VASP 6.6.1 was used with PBE to calculate lattice parameter c and density of states near the Fermi level. The calculations cover 8 crystals of space group R3m that contain strontium. The table below gives the results.

```
crystal	c (Å)	DOS within 0.2 eV of the Fermi level (states/eV per atom)
Cs2Ba3Sr3	35.48	1.67
SrAg4TeC	24.93	0.26
Ba3Na2Sr3	33.33	1.40
SrTiNi2Sb2	24.22	0.32
SrAu4TeC	33.71	0.64
Rb2Ba3Sr3	35.12	1.45
SrCu4TeC	24.62	0.35
K2Ba3Sr3	34.67	1.41
```

For Cs2Ba3Sr3, the density of states near the Fermi level is 1.67 states/eV per atom. No other crystal in the table reaches this value. At the other end, SrAg4TeC has the lowest density of states near the Fermi level, 0.26 states/eV per atom. As a rule, the density of states near the Fermi level is higher in crystals whose lattice parameter c is larger. SrAg4TeC and SrTiNi2Sb2 are an example of an exception. Although the lattice parameter c of SrAg4TeC is larger, at 24.93 Å against 24.22 Å, its density of states near the Fermi level is lower, at 0.26 states/eV per atom against 0.32 states/eV per atom. The lattice parameter c is almost equal for Ba3Na2Sr3 (33.33 Å) and SrAu4TeC (33.71 Å). The density of states near the Fermi level, however, is 1.40 states/eV per atom for the first and 0.64 states/eV per atom for the second.